Calculated formation energy, mean nearest-neighbour distance and density for crystals of space group P6_3mc

Values of formation energy, mean nearest-neighbour distance and density for 7 crystals of space group P6_3mc. They were calculated in the unnamed code with r2SCAN. The column for mean atomic mass is not computed. It is taken from the chemical formula.

| crystal | formation energy (eV/atom) | mean nearest-neighbour distance (Å) | density (g/cm³) | mean atomic mass (u) |
|---|---|---|---|---|
| LiScGe | -0.726 | 2.6051 | 4.0 | 41.51 |
| LiYGe | -0.814 | 2.7134 | 4.7 | 56.16 |
| LiLaGe | -0.775 | 2.8247 | 5.1 | 72.83 |
| VGaGe2 | 0.351 | 2.5065 | 6.1 | 66.48 |
| TaSiC2 | -0.008 | 1.9606 | 7.9 | 58.26 |
| LaAuGe | -0.980 | 2.8031 | 9.5 | 136.17 |
| LaAuSn | -0.960 | 2.9395 | 9.5 | 151.53 |

The mean nearest-neighbour distance mostly runs against the formation energy. A higher formation energy tends to mean a smaller mean nearest-neighbour distance. LiLaGe goes against this: its formation energy is higher than that of LiYGe (-0.775 eV/atom against -0.814 eV/atom), yet its mean nearest-neighbour distance is larger (2.8247 Å against 2.7134 Å). Split the table by whether the crystals contain lanthanum. The 3 that do have a mean formation energy of -0.905 eV/atom. The others average -0.299 eV/atom. For formation energy, the top value is 0.351 eV/atom, for VGaGe2. The bottom value is -0.980 eV/atom, for LaAuGe.